Films that contain silicon: surface energy and work function

The table lists the surface energy and work function of 17 films that contain silicon, calculated with PBEsol in VASP 6.6.1.

```
crystal         crystal structure    film  surface energy (J/m²)  work function (eV)
MnSiSb2(11-20)               P3m1   8.1 Å                  0.270               4.645
NiPtSiGe(110)                P4mm   7.1 Å                  0.821               4.953
CaSi2(10-11)                 R-3m  12.9 Å                  1.031               3.935
NiSi2(11-20)                P-3m1   5.7 Å                  1.243               4.596
IrSi(001)                   P2_13   9.5 Å                  1.601               4.770
CoPtSi4(11-20)               R-3m   5.8 Å                  1.624               4.949
TiWSi2Ge2(100)                 C2   6.2 Å                  1.836               4.438
ZrSiGe(110)                  F222   6.6 Å                  2.026               3.928
ScCuSi(10-10)               P-62m   5.5 Å                  2.060               3.346
WMoSi2Ge2(110)               C2/m   9.0 Å                  2.071               4.954
ZrTiSi2(100)               Pmn2_1   5.6 Å                  2.071               3.933
W2Si3Ge(010)                 Amm2   4.6 Å                  2.293               4.674
YRu2Si2(100)               I4/mmm   8.3 Å                  2.473               4.495
VWSi4(010)                   Cmmm   3.9 Å                  2.546               4.419
HfPtSi(001)                  Pnma  15.0 Å                  2.640               4.241
Re2Si(110)                 I4/mmm  10.3 Å                  2.853               4.655
WSiC2(010)                 Pmn2_1  13.3 Å                  3.037               4.478
```

No consistent pattern links the work function to the surface energy in these data.